The table below lists the minimum optical phonon frequency and lattice parameter a of 7 crystals of space group P4/mmm that contain hydrogen, all calculated with SevenNet-l3i5 in SevenNet.

<table>
<tr><th>crystal</th><th>min. optical phonon at Γ (cm⁻¹)</th><th>a (Å)</th></tr>
<tr><td>MgAlHC</td><td>-585.9</td><td>2.951</td></tr>
<tr><td>MgGaHC</td><td>-624.4</td><td>3.106</td></tr>
<tr><td>MgScHC</td><td>-59.0</td><td>3.284</td></tr>
<tr><td>Na4H3F</td><td>92.7</td><td>3.400</td></tr>
<tr><td>MgInHC</td><td>-423.9</td><td>3.442</td></tr>
<tr><td>AlTlH4</td><td>49.9</td><td>3.538</td></tr>
<tr><td>YHF2</td><td>64.6</td><td>4.396</td></tr>
</table>

In general, the lattice parameter a and the minimum optical phonon frequency go up together, although not in every case. One case that goes against this is AlTlH4 compared with Na4H3F. With a lattice parameter a of 3.538 Å against 3.400 Å, AlTlH4 has the larger lattice parameter a, but its minimum optical phonon frequency of 49.9 cm⁻¹ is lower than the 92.7 cm⁻¹ of Na4H3F. Some frequencies in the table are negative. That is the usual way of listing imaginary frequencies, and it tells us the structure is not stable in this form.